The following table contains calculated values of the maximum shift of a host atom and outward shift of the neighbours for 10 point defects in crystals that contain sulfur. The calculations were performed in VASP 6.6.1 with PBEsol.

\begin{tabular}{lrrrr}
\hline
crystal & crystal structure & defect & max. shift of a host atom (Å) & mean outward shift of neighbours (Å) \\
\hline
ZnHgS2 & P3m1 & Hg-on-Zn antisite, cell of 36 atoms & 0.191 & 0.178 \\
NbS2 & – & Nb vacancy, sheet, cell of 35 atoms & 0.146 & 0.146 \\
Re3As2S3 & P-62m & S-on-Re antisite, cell of 24 atoms & 0.138 & 0.070 \\
Sn4Se3S5 & R3m & Se vacancy, cell of 23 atoms & 0.583 & 0.058 \\
Cd2HgS3 & P3m1 & Hg-on-Cd antisite (site 2 of 2), cell of 24 atoms & 0.020 & 0.018 \\
Cr2S3 & R-3 & Cr vacancy (site 2 of 3), cell of 29 atoms & 0.085 & -0.006 \\
Cd3Se2S & P3m1 & Cd vacancy (site 3 of 6), cell of 35 atoms & 0.133 & -0.022 \\
MgCdSeS & R3m & S-on-Se antisite, cell of 28 atoms & 0.111 & -0.089 \\
Zn6Te5S & P-4m2 & Zn vacancy (site 2 of 3), cell of 23 atoms & 0.205 & -0.194 \\
Cs4Au6S5 & P31m & Au-on-S antisite (3-fold site), cell of 30 atoms & 0.644 & -0.524 \\
\hline
\end{tabular}

Of the crystals in the table, the Hg-on-Zn antisite in ZnHgS2 has the largest outward shift of the neighbours, at 0.178 Å, and the Au-on-S antisite in Cs4Au6S5 has the smallest, at -0.524 Å. No clear relation between outward shift of the neighbours and maximum shift of a host atom is apparent in this table.